Using VASP 6.6.1 and AM05, the mean nearest-neighbour distance and density were calculated for 20 crystals of three elements, as listed in the table below. The mean atomic mass needs no calculation, since the formula alone fixes it.

```json
[
  {"crystal": "LiSiPb", "structure": "P6_3/mmc", "mean atomic mass (u)": 81, "mean nearest-neighbour distance (Å)": 2.877, "density (g/cm³)": 6.5},
  {"crystal": "CaAgAs", "structure": "P-62m", "mean atomic mass (u)": 74, "mean nearest-neighbour distance (Å)": 2.799, "density (g/cm³)": 6.0},
  {"crystal": "Hg2TeSe", "structure": "P-4m2", "mean atomic mass (u)": 152, "mean nearest-neighbour distance (Å)": 2.727, "density (g/cm³)": 7.9},
  {"crystal": "SrAg2Ge2", "structure": "I4/mmm", "mean atomic mass (u)": 90, "mean nearest-neighbour distance (Å)": 2.712, "density (g/cm³)": 7.1},
  {"crystal": "ZnCd2Te3", "structure": "Cmc2_1", "mean atomic mass (u)": 112, "mean nearest-neighbour distance (Å)": 2.699, "density (g/cm³)": 5.8},
  {"crystal": "Lu2Y2O", "structure": "P4/mmm", "mean atomic mass (u)": 109, "mean nearest-neighbour distance (Å)": 2.579, "density (g/cm³)": 8.1},
  {"crystal": "HfSiS", "structure": "P4/nmm", "mean atomic mass (u)": 80, "mean nearest-neighbour distance (Å)": 2.571, "density (g/cm³)": 8.2},
  {"crystal": "LiPd2Si", "structure": "Heusler", "mean atomic mass (u)": 62, "mean nearest-neighbour distance (Å)": 2.542, "density (g/cm³)": 8.1},
  {"crystal": "Al4CuRh", "structure": "I422", "mean atomic mass (u)": 46, "mean nearest-neighbour distance (Å)": 2.535, "density (g/cm³)": 5.1},
  {"crystal": "NbPSe4", "structure": "Cmmm", "mean atomic mass (u)": 73, "mean nearest-neighbour distance (Å)": 2.524, "density (g/cm³)": 5.4},
  {"crystal": "Zn3Se2S", "structure": "P3m1", "mean atomic mass (u)": 64, "mean nearest-neighbour distance (Å)": 2.384, "density (g/cm³)": 5.0},
  {"crystal": "TaNi2Si2", "structure": "I4/mmm", "mean atomic mass (u)": 71, "mean nearest-neighbour distance (Å)": 2.332, "density (g/cm³)": 9.4},
  {"crystal": "In2PN", "structure": "P3m1", "mean atomic mass (u)": 69, "mean nearest-neighbour distance (Å)": 2.268, "density (g/cm³)": 5.6},
  {"crystal": "Cu3AsS4", "structure": "P-43m", "mean atomic mass (u)": 49, "mean nearest-neighbour distance (Å)": 2.260, "density (g/cm³)": 4.6},
  {"crystal": "ScHfN2", "structure": "P4/mmm", "mean atomic mass (u)": 63, "mean nearest-neighbour distance (Å)": 2.231, "density (g/cm³)": 9.4},
  {"crystal": "TiNb2N3", "structure": "P-3m1", "mean atomic mass (u)": 46, "mean nearest-neighbour distance (Å)": 2.146, "density (g/cm³)": 7.6},
  {"crystal": "CuPbH4", "structure": "P4/mmm", "mean atomic mass (u)": 46, "mean nearest-neighbour distance (Å)": 1.843, "density (g/cm³)": 7.9},
  {"crystal": "SiGeO4", "structure": "Pnc2", "mean atomic mass (u)": 27, "mean nearest-neighbour distance (Å)": 1.786, "density (g/cm³)": 5.4},
  {"crystal": "ScB3N4", "structure": "P-43m", "mean atomic mass (u)": 17, "mean nearest-neighbour distance (Å)": 1.688, "density (g/cm³)": 3.6},
  {"crystal": "BeSO4", "structure": "I-4", "mean atomic mass (u)": 18, "mean nearest-neighbour distance (Å)": 1.500, "density (g/cm³)": 2.4}
]
```

Looking at the mean nearest-neighbour distance, BeSO4 is at the low end of the table with 1.500 Å and LiSiPb at the high end with 2.877 Å. A larger mean nearest-neighbour distance tends to come with a higher mean atomic mass in this table. It does not hold for CaAgAs and Lu2Y2O. Here the crystal with the larger mean nearest-neighbour distance, CaAgAs (2.799 Å against 2.579 Å), is also the one whose mean atomic mass is lower (74 u against 109 u). Lu2Y2O and Al4CuRh have nearly the same mean nearest-neighbour distance (2.579 Å and 2.535 Å) but clearly different mean atomic masses (109 u and 46 u).